## Calculated electron affinity, ionisation energy and band gap of films that contain hydrogen

The table lists the electron affinity, ionisation energy and band gap of 9 films that contain hydrogen, calculated with r2SCAN in VASP. The crystal structures were relaxed beforehand with PBE.

```
crystal        crystal structure                              film  electron affinity (eV)  ionisation energy (eV)  band gap (eV)
CsH(110)               CsCl type                            13.6 Å                    0.36                     3.0            2.6
Sr2H3I(11-20)              P-3m1                             6.4 Å                    0.91                     4.1            3.2
Sn3H(110)                      –  14 Å, H-capped, H at the surface                    4.44                     4.6            0.2
MgH2(001)                 rutile                             6.0 Å                    1.79                     5.9            4.2
Li2HIO(001)                 Pnma                            13.2 Å                    1.67                     6.1            4.4
K2SiHF5(110)                   –            12 Å, H at the surface                    0.54                     6.2            5.6
KBH4(110)                  F-43m                             7.1 Å                    0.81                     6.6            5.8
RbBH4(001)                 F-43m                            17.4 Å                    0.49                     6.9            6.4
AlH3(010)                   Pnnm                             7.4 Å                    3.80                     7.3            3.5
```

The ionisation energy mostly follows the band gap. A crystal whose band gap is larger usually also has a higher ionisation energy. K2SiHF5(110) goes against this tendency. Its band gap is larger than that of AlH3(010) (5.6 eV against 3.5 eV), yet its ionisation energy is lower (6.2 eV against 7.3 eV). The band gap is largest for RbBH4(001) and smallest for Sn3H(110), with values of 6.4 eV and 0.2 eV.